Band gaps in crystals that contain germanium

Here we collect the band gaps of 11 crystals that contain germanium. The values come from calculations with HSE06, run in VASP. The crystal structures had been relaxed with r2SCAN before these calculations. The mean atomic mass is set by the formula of each crystal. The calculations do not affect it.

```
crystal       structure  band gap (eV)  mean atomic mass (u)
Ge2Sb2Se5            Cm           0.22                 87.07
Sc4Au4GeSn3       P-43m           0.37                116.37
Ca2Ge              Pnma           0.75                 50.93
Si5Ge11              Pm           0.79                 58.71
Si3Ge5               Pm           0.95                 55.93
Si3Ge               R3m           1.10                 39.22
Zn4SiGeSn2N8         P1           2.56                 44.48
GeSn3O8            Pmmm           2.72                 46.40
GeSnO4             Pmmm           2.74                 42.56
Sc2GeSnO7            Cm           5.39                 35.75
Si2GeO6            C222           6.65                 24.98
```

In this table, the band gap of Si2GeO6 is the largest, at 6.65 eV. That of Ge2Sb2Se5 is the smallest, at 0.22 eV. In most cases, a higher mean atomic mass comes with a smaller band gap. An exception is GeSn3O8. Its mean atomic mass of 46.40 u is higher than the 39.22 u of Si3Ge. Its band gap of 2.72 eV is larger than the 1.10 eV of Si3Ge. Among these crystals, 4 contain oxygen. Their mean band gap is 4.38 eV. For the rest it is 0.96 eV.